### The shear modulus and mean nearest-neighbour distance of some crystals of space group Pmmm

The table lists the shear modulus and mean nearest-neighbour distance of 14 crystals of space group Pmmm. All values were calculated with PET-OMat-S in UPET.

| crystal | shear modulus (GPa) | mean nearest-neighbour distance (Å) |
|---|---|---|
| NiRu3 | 150.95 | 2.5826 |
| Na2In3SnPb2 | 13.77 | 3.3500 |
| Ti4Al7Rh | 64.06 | 2.7529 |
| Hf2TiNbN4 | 130.94 | 2.2008 |
| Al4NiPtIrRu | 85.02 | 2.5633 |
| Al4NiPt2Ru | 62.78 | 2.5818 |
| Al4NiCu2Ir | 51.42 | 2.5515 |
| VNi4Mo | 91.05 | 2.5160 |
| VMnB4 | 198.76 | 1.9039 |
| Al2Ni3Pt3 | 80.62 | 2.5796 |
| LiLaGeP2 | 28.15 | 2.6235 |
| MnCoPd2 | 63.43 | 2.6793 |
| Zn2NiPt | 62.18 | 2.5922 |
| ZrTi2VSi4 | 47.56 | 2.6111 |

Crystals with a higher shear modulus mostly have a smaller mean nearest-neighbour distance. This is a trend, not a strict rule. NiRu3 and Al4NiCu2Ir go against this trend. The shear modulus of NiRu3 is higher (150.95 GPa against 51.42 GPa). But its mean nearest-neighbour distance is larger (2.5826 Å against 2.5515 Å).